Computed minimum direct gaps of crystals that contain nitrogen

Using VASP and G0W0@PBE, we determined the minimum direct gaps of 10 crystals that contain nitrogen. The table summarizes these results. Prior to these calculations, the structures were relaxed with r2SCAN+rVV10. The mean atomic mass in the table was obtained directly from the formula and not from the calculations.

| crystal | minimum direct gap (eV) | mean atomic mass (u) |
|---|---|---|
| InBN2 (P-62m) | 2.066 | 38.41 |
| GaBN2 (P3m1) | 2.182 | 27.14 |
| GaN (P6_3/mmc) | 2.862 | 41.87 |
| GaBN2 (P-6m2) | 3.141 | 27.14 |
| GaBN2 (Pmm2) | 3.740 | 27.14 |
| AlN (P6_3/mmc) | 4.020 | 20.49 |
| GaBN2 (Aem2) | 4.570 | 27.14 |
| BN (P6_3/mmc) | 5.127 | 12.41 |
| BN (P-6m2) | 6.125 | 12.41 |
| BN (R3m) | 6.430 | 12.41 |

Of the crystals listed, BN (R3m) had the largest minimum direct gap (6.430 eV) and InBN2 the smallest (2.066 eV). Crystals with a larger minimum direct gap mostly showed a lower mean atomic mass. Against this tendency, the minimum direct gap of GaN (2.862 eV) exceeded that of InBN2 (2.066 eV), while the mean atomic mass of GaN, at 41.87 u, was higher than that of InBN2, at 38.41 u. In the series BN (P6_3/mmc) 5.127 eV, AlN 4.020 eV, GaN 2.862 eV, where only one element changed down its group, the minimum direct gap dropped with each step. The 5 crystals that contain gallium had a mean minimum direct gap of 3.299 eV, compared with 4.754 eV for the others.